Scope: 11 crystals of four elements. Quantities: mean nearest-neighbour distance, minimum direct gap and density. All were calculated with r2SCAN in VASP 6.6.1.

```
crystal,mean nearest-neighbour distance (Å),minimum direct gap (eV),density (g/cm³)
Al2GaP2N (P3m1),2.14,0.6,3.21
LuScTa2O8 (P2),1.96,4.7,8.18
AlAuHg2S4 (I-42m),2.37,0.3,6.70
YNbZn2O6 (Cc),1.96,3.6,5.22
PbSbAsO6 (P312),1.95,3.0,6.72
ScGaIn2N4 (P3m1),2.06,1.0,5.81
Li2ZnSnS4 (Pc),2.37,2.8,3.17
Y3Sc2InN6 (P3m1),2.35,1.4,5.80
LaYAl2O6 (I-42m),2.00,4.2,5.98
AlGaSbAs (Cm),2.51,0.3,4.69
Li2CdSnS4 (Pmn2_1),2.42,2.5,3.40
```

Crystals with a larger minimum direct gap mostly have a smaller mean nearest-neighbour distance. An exception: Li2ZnSnS4 has a larger minimum direct gap than ScGaIn2N4 (2.8 eV, 1.0 eV), but a larger mean nearest-neighbour distance (2.37 Å, 2.06 Å). Compare also Li2CdSnS4 with Al2GaP2N. The minimum direct gap is larger for Li2CdSnS4 (2.5 eV) than for Al2GaP2N (0.6 eV). The mean nearest-neighbour distance does not follow. It is larger for Li2CdSnS4 (2.42 Å) than for Al2GaP2N (2.14 Å). The 4 crystals that contain oxygen have a mean minimum direct gap of 3.9 eV. The others average 1.3 eV.